## Computed minimum optical phonon frequency and elastic constant C12 for crystals of space group I4/mmm

Using LAMMPS, the minimum optical phonon frequency and elastic constant C12 of 11 crystals of space group I4/mmm were calculated with MEAM. The results are tabulated below.

```
crystal  min. optical phonon at Γ (cm⁻¹)  C12 (GPa)
Co3Pd2                             114.3     185.02
Fe4Ni                              165.2     149.56
V8Pt                                96.0     127.99
V4Pd5                              127.5     125.07
AlPd8                               96.1     123.89
V3Ni2                               88.0     118.70
Ni3Pd2                              93.6     108.17
Ni5Pd3                             101.8     105.14
Co2Cu                              160.1     101.62
CoCu2                              146.8      81.36
FeNi2                              121.6      78.79
```

No consistent tendency links the minimum optical phonon frequency to the elastic constant C12 among the listed crystals. At the top of the range in elastic constant C12 stands Co3Pd2 with 185.02 GPa. At the bottom stands FeNi2 with 78.79 GPa. For V4Pd5 and AlPd8, the values of elastic constant C12 lie close together (125.07 GPa, 123.89 GPa), whereas those of minimum optical phonon frequency do not (127.5 cm⁻¹, 96.1 cm⁻¹).